We calculate the surface energy and mean nearest-neighbour distance of 11 films with (11-20) faces that contain hafnium with PET-MAD-S 1.6, using UPET, and collect the results in the table below.

| crystal | crystal structure | film | surface energy (J/m²) | mean nearest-neighbour distance (Å) |
|---|---|---|---|---|
| HfNb2VC4(11-20) | R3m | 4.7 Å | 3.6 | 2.1027 |
| Zr2Hf2N3(11-20) | R3m | 8.1 Å | 2.4 | 2.1469 |
| HfNbC2(11-20) | P-6m2 | 8.0 Å | 3.6 | 2.1624 |
| ZrHf3N4(11-20) | R-3m | 8.0 Å | 2.8 | 2.1835 |
| ZrHfC2(11-20) | R-3m | 9.9 Å | 3.6 | 2.2300 |
| HfNbAlC(11-20) | P-3m1 | 6.4 Å | 2.5 | 2.2725 |
| Hf2AsP(11-20) | P6_3/mmc | 3.7 Å | 1.6 | 2.5595 |
| HfTa(11-20) | R-3m | 7.6 Å | 2.2 | 2.8776 |
| Hf(11-20) | hcp | 8.0 Å | 2.1 | 3.0483 |
| ZrHf5(11-20) | P-6m2 | 6.3 Å | 2.1 | 3.0530 |
| ZrHf(11-20) | WC type | 6.3 Å | 2.0 | 3.0635 |

In most cases, the crystal with the higher surface energy has the smaller mean nearest-neighbour distance. Compared with Zr2Hf2N3(11-20), ZrHfC2(11-20) has a higher surface energy (3.6 J/m² against 2.4 J/m²) but a larger mean nearest-neighbour distance (2.2300 Å against 2.1469 Å), contrary to the trend. ZrHf5(11-20) and Hf2AsP(11-20) form a further counterexample. Although ZrHf5(11-20) has the higher surface energy (2.1 J/m² versus 1.6 J/m²), it has a larger mean nearest-neighbour distance, with 3.0530 Å against 2.5595 Å for Hf2AsP(11-20). Separating the 4 crystals that contain carbon from the rest gives mean values of surface energy of 3.3 J/m² and 2.2 J/m², respectively.